This table gives 17 crystals with the wurtzite structure with their minimum optical phonon frequency, lattice parameter c and longitudinal speed of sound, calculated in UPET 0.3.1 with PET-OMAD-S.

| crystal | min. optical phonon at Γ (cm⁻¹) | c (Å) | longitudinal speed of sound (km/s) |
|---|---|---|---|
| CdTe | 27.59 | 7.53 | 3.2 |
| ZnTe | 42.04 | 7.06 | 3.7 |
| SiSn | 46.66 | 6.96 | 4.6 |
| CuI | 38.85 | 6.91 | 3.4 |
| MgSe | 42.08 | 6.78 | 4.4 |
| HgS | 19.39 | 6.78 | 3.2 |
| CdS | 41.04 | 6.72 | 4.1 |
| ZnSe | 54.42 | 6.54 | 4.4 |
| SiGe | 68.80 | 6.44 | 6.0 |
| GaP | 69.22 | 6.32 | 5.7 |
| ZnS | 71.17 | 6.21 | 5.4 |
| CdO | 48.16 | 5.67 | 4.3 |
| BeS | 154.00 | 5.63 | 8.6 |
| BAs | 115.55 | 5.58 | 7.4 |
| ZnO | 85.81 | 5.22 | 5.8 |
| GaN | 132.51 | 5.19 | 7.2 |
| AlN | 224.34 | 4.99 | 10.4 |

Crystals with a higher minimum optical phonon frequency mostly have a higher longitudinal speed of sound, with some exceptions. Compare ZnS and SiGe. ZnS has a higher minimum optical phonon frequency (71.17 cm⁻¹ vs 68.80 cm⁻¹), but its longitudinal speed of sound is lower: 5.4 km/s vs 6.0 km/s. Of all entries, AlN has the highest minimum optical phonon frequency, 224.34 cm⁻¹, and HgS the lowest minimum optical phonon frequency, 19.39 cm⁻¹.